We calculated the volume per atom and formation energy of 14 crystals that contain hafnium with MACE-MPA-0. The runs were done in MACE 0.3.16. The table below collects the results.

```
crystal        structure  volume per atom (Å³)  formation energy (eV/atom)
Zr3HfO8               Pm                  12.3                       -3.56
BaCaZrHfO6         F-43m                  14.6                       -3.38
ZrHf2Pb3O9          Amm2                  14.8                       -2.68
Zr3HfN4             Cmmm                  12.1                       -1.77
HfSi5N8             R-3m                   9.3                       -0.92
HfNiSi      half-Heusler                  16.0                       -0.77
HfSn3Se2S6            Cm                  25.0                       -0.65
HfTiSi4             Amm2                  15.2                       -0.57
HfTiSi2             Pmmm                  16.0                       -0.47
HfNbNi6            P-6m2                  12.7                       -0.40
HfTiZnPd          P4/mmm                  17.0                       -0.36
HfTaSi2             R-3m                  17.7                       -0.36
HfWSi               I4mm                  16.5                       -0.26
HfTa                C2/m                  20.2                        0.11
```

In most cases, the crystals with a larger volume per atom also have a higher formation energy. HfNiSi and HfNbNi6 form an exception. HfNiSi leads in volume per atom, with 16.0 Å³ against 12.7 Å³. Its formation energy is lower nonetheless, with -0.77 eV/atom against -0.40 eV/atom. HfTa has the highest formation energy in the table, at 0.11 eV/atom. Zr3HfO8 has the lowest, at -3.56 eV/atom. Averaged over the 3 crystals that contain oxygen, the formation energy is -3.21 eV/atom. The other crystals give a mean of -0.58 eV/atom.